The unnamed code was used with r2SCAN+rVV10 for all entries. The table holds change in volume per atom and density of states near the Fermi level. It covers 6 boron-doped crystals that contain carbon.

| crystal | crystal structure | defect | change in volume (%) | DOS within 0.4 eV of the Fermi level (states/eV per atom) |
|---|---|---|---|---|
| Ta4NbC4 | I4/m | B-doped, cell of 36 atoms | 0.6 | 0.334 |
| Nb2Si3C5 | P3m1 | B-doped, cell of 40 atoms | 0.6 | 0.318 |
| NbMo3C2N2 | P3m1 | B-doped, cell of 32 atoms | 0.6 | 0.291 |
| Si7C | C2/m | B-doped, cell of 32 atoms | 0.7 | 0.097 |
| Si2GeSnC2 | P3m1 | B-doped, cell of 36 atoms | 0.7 | 0.072 |
| GeSn6C5 | P3m1 | B-doped, cell of 36 atoms | 0.4 | 0.050 |

B-doped Ta4NbC4 has the highest density of states near the Fermi level in the table, at 0.334 states/eV per atom. B-doped GeSn6C5 has the lowest, at 0.050 states/eV per atom. There is no clear trend between the density of states near the Fermi level and the change in volume per atom. High and low values are mixed. Consider the crystals that contain niobium. There are 3 of them. On average their density of states near the Fermi level is 0.314 states/eV per atom, against 0.073 states/eV per atom for the others.